I ran LDA calculations in CP2K for 10 crystals of space group Cmcm. The table gives their volumes per atom. Mean atomic mass needs no calculation here. The formula alone gives it.

```
crystal  volume per atom (Å³)  mean atomic mass (u)
C                        5.99                  12.0
VCrO4                   10.96                  27.8
NaCl                    20.85                  29.2
NiP                     11.47                  44.8
CdAgPO4                 12.00                  45.0
Sn3SO6                  16.25                  48.4
BiPO4                   13.08                  50.7
MnHSe2                  17.12                  53.5
AlB2Sb3                 20.10                  69.0
ZrI5                    35.69                 121.0
```

Crystals with a higher mean atomic mass mostly have a larger volume per atom as well. It is a tendency, not a strict rule. Against this, BiPO4 has a higher mean atomic mass than NaCl (50.7 u against 29.2 u). Its volume per atom, 13.08 Å³, is smaller than that of NaCl, 20.85 Å³.